The table lists minimum direct gaps for 10 crystals of space group P-3m1 that contain oxygen, calculated with PW91 in FLEUR MaX-R8.1. All structures were first relaxed with PBEsol and then used as input. The mean atomic mass is not a calculated result. It follows from the chemical formula.

<table>
<tr><th>crystal</th><th>minimum direct gap (eV)</th><th>mean atomic mass (u)</th></tr>
<tr><td>Lu2O3</td><td>3.9</td><td>79.6</td></tr>
<tr><td>Ba3ZrPb2O9</td><td>1.2</td><td>70.8</td></tr>
<tr><td>La2SO2</td><td>3.3</td><td>68.4</td></tr>
<tr><td>La2O3</td><td>4.0</td><td>65.2</td></tr>
<tr><td>LaYO3</td><td>4.0</td><td>55.2</td></tr>
<tr><td>Ba3ZrTi2O9</td><td>2.3</td><td>49.5</td></tr>
<tr><td>AlInCu2O4</td><td>1.4</td><td>41.6</td></tr>
<tr><td>Ga2O3</td><td>2.5</td><td>37.5</td></tr>
<tr><td>Mg4ZnCdO6</td><td>2.3</td><td>30.9</td></tr>
<tr><td>Mg2ZnO3</td><td>3.3</td><td>27.0</td></tr>
</table>

Within this set, mean atomic mass does not follow minimum direct gap in any clear way. Of the crystals listed, 3 contain lanthanum. Their mean minimum direct gap is 3.8 eV, against 2.4 eV for the others.